This table gives the work function and surface energy for 9 films with (110) faces. The values come from calculations with PBEsol, done in the unnamed plane-wave code.

```
crystal         crystal structure    film  work function (eV)  surface energy (J/m²)
W6Mo(110)                    C2/m   8.7 Å                4.65                  3.794
TaMoN(110)                 P4/nmm   6.5 Å                3.90                  2.653
CoNiRu2(110)                 Pmmm   8.4 Å                5.24                  2.505
HfNiGe(110)          half-Heusler   6.1 Å                4.24                  2.402
LaPt2Si2(110)              P4/nmm   4.3 Å                4.01                  1.475
GdCd(110)               CsCl type  21.0 Å                3.48                  1.011
In4Ni(110)                   Ccce  10.9 Å                4.01                  0.774
BaZnPdSb2(110)             P4/nmm   9.5 Å                3.65                  0.708
LiGaAu(110)          half-Heusler  19.1 Å                3.47                  0.693
```

The surface energy of W6Mo(110) is 3.794 J/m², the highest in the table. The surface energy of LiGaAu(110) is 0.693 J/m², the lowest. In most cases, a higher surface energy goes with a larger work function. The tendency fails for TaMoN(110) and HfNiGe(110). Of the two, TaMoN(110) has the higher surface energy, with 2.653 J/m² against 2.402 J/m². But the work function of TaMoN(110) is smaller: 3.90 eV against 4.24 eV.